### Calculated substitution energy and distance to the site's neighbours for point defects in crystals that contain copper

I ran PBE calculations in Quantum ESPRESSO for 17 point defects in crystals that contain copper, and the table gives the resulting substitution energy and distance to the site's neighbours.

\begin{tabular}{lrrrr}
\hline
crystal & crystal structure & defect & substitution energy (eV) & mean distance to neighbours (Å) \\
\hline
YCu4Au & F-43m & Hf-doped, cell of 24 atoms & 0.47 & 2.93 \\
AlCuRu & half-Heusler & Ga-doped, cell of 24 atoms & 0.36 & 2.46 \\
Al3CuPt & P-3m1 & Pb-doped, cell of 30 atoms & 2.62 & 2.93 \\
TiGaCu6 & P4/mmm & Hg-doped, cell of 32 atoms & 0.90 & 2.70 \\
NiCu & P4/mmm & Mo-doped, cell of 32 atoms & -0.69 & 2.53 \\
AlInCu2O4 & P-3m1 & Pb-doped, cell of 32 atoms & 5.20 & 2.33 \\
AlCuS2 & I-42d & Cd-doped, cell of 32 atoms & 1.67 & 2.55 \\
Cu3AgO2 & R-3m & Hg-doped, cell of 24 atoms & 0.14 & 2.69 \\
Cu4SbAs & P4mm & Ge-doped, cell of 24 atoms & 0.06 & 2.67 \\
CuInS2 & I-42d & Mn-doped, cell of 32 atoms & 0.32 & 2.39 \\
GaInCu2O4 & P-3m1 & Pb-doped, cell of 32 atoms & 2.43 & 2.34 \\
AlCuTe2 & I-42d & Cd-doped, cell of 32 atoms & 0.52 & 2.82 \\
MgCu2Sn & P6\_3/mmc & Pb-doped, cell of 24 atoms & 0.59 & 3.05 \\
CuAgBr2 & R3m & Hg-doped, cell of 28 atoms & 0.23 & 2.89 \\
Cu3SbSe4 & I-42m & Si-doped, cell of 32 atoms & -0.79 & 2.36 \\
Li2CuP & P6\_3/mmc & Mg-doped, cell of 32 atoms & 0.91 & 2.72 \\
ZnCu & CsCl type & Al-doped, cell of 32 atoms & -0.33 & 2.56 \\
\hline
\end{tabular}

I could not see any clear link between the substitution energy and the distance to the site's neighbours in these results. Taking only the 3 crystals that contain indium, I got a mean substitution energy of 2.65 eV. The others gave a mean of 0.48 eV. Of all the crystals in the table, Pb-doped AlInCu2O4 came out with the highest substitution energy, 5.20 eV, while Si-doped Cu3SbSe4 came out with the lowest substitution energy, -0.79 eV. These were neutral defects, and the energies assumed atoms exchanged with the pure elements.